Listed are 14 crystals of space group I4/mmm with their basal-plane product of resistivity and mean free path, basal-plane Drude plasma energy, elastic constant C13 and elastic constant C11, each calculated with PBEsol in the unnamed plane-wave code.

| crystal | basal-plane product of resistivity and mean free path (×10⁻¹⁶ Ω m²) | basal-plane Drude plasma energy (eV) | C13 (GPa) | C11 (GPa) |
|---|---|---|---|---|
| Ti2Ta3 | 4.232 | 6.758 | 151 | 185.48 |
| Zr2VN3 | 6.058 | 6.963 | 110 | 449.14 |
| V2Ga | 7.400 | 4.556 | 115 | 255.91 |
| Nb2CuRu | 7.611 | 5.898 | 182 | 232.83 |
| Pd3Mo | 7.733 | 5.366 | 191 | 332.68 |
| Al4Pt | 7.774 | 8.126 | 67 | 161.67 |
| Cu2AgAu | 8.264 | 8.200 | 149 | 205.72 |
| Ti3Pd2 | 8.449 | 4.102 | 127 | 182.33 |
| Ta3Cu2 | 8.572 | 5.371 | 149 | 256.76 |
| Zr3CN2 | 8.858 | 7.060 | 111 | 483.20 |
| NiCu2Ag | 10.081 | 5.608 | 151 | 204.06 |
| Sc2GaC2 | 13.362 | 4.345 | 57 | 243.56 |
| YAg2B2C | 13.667 | 5.084 | 93 | 210.09 |
| ZrRu2Si2 | 15.461 | 4.428 | 150 | 306.40 |

No clear relation between elastic constant C11 and basal-plane product of resistivity and mean free path emerges from the table. No crystal in the table exceeds the elastic constant C11 of Zr3CN2 (483.20 GPa), and none falls below that of Al4Pt (161.67 GPa).